Each of the 6 sheets that contain sulfur in the table has its density of states near the Fermi level, layer spacing and band gap listed, as calculated with vdW-DF-C09 in SIESTA 5.4.2.

| crystal | form | DOS within 0.2 eV of the Fermi level (states/eV per atom) | layer spacing (Å) | band gap (eV) |
|---|---|---|---|---|
| TaS2 | 4 layers | 0.74 | 5.87 | 0.00 |
| NbMoS4 | 2 layers | 0.51 | 5.96 | 0.00 |
| LuVS6 | 2 layers | 0.29 | 8.95 | 0.00 |
| TaSeS | 4 layers | 0.79 | 6.06 | 0.00 |
| NbTeS | 3 layers | 1.11 | 6.38 | 0.00 |
| HfTeS | 2 layers | 0.22 | 6.26 | 0.00 |

In this table, the layer spacing and the density of states near the Fermi level are not related in any clear way. LuVS6 tops the table in layer spacing with 8.95 Å, while TaS2 comes last with 5.87 Å.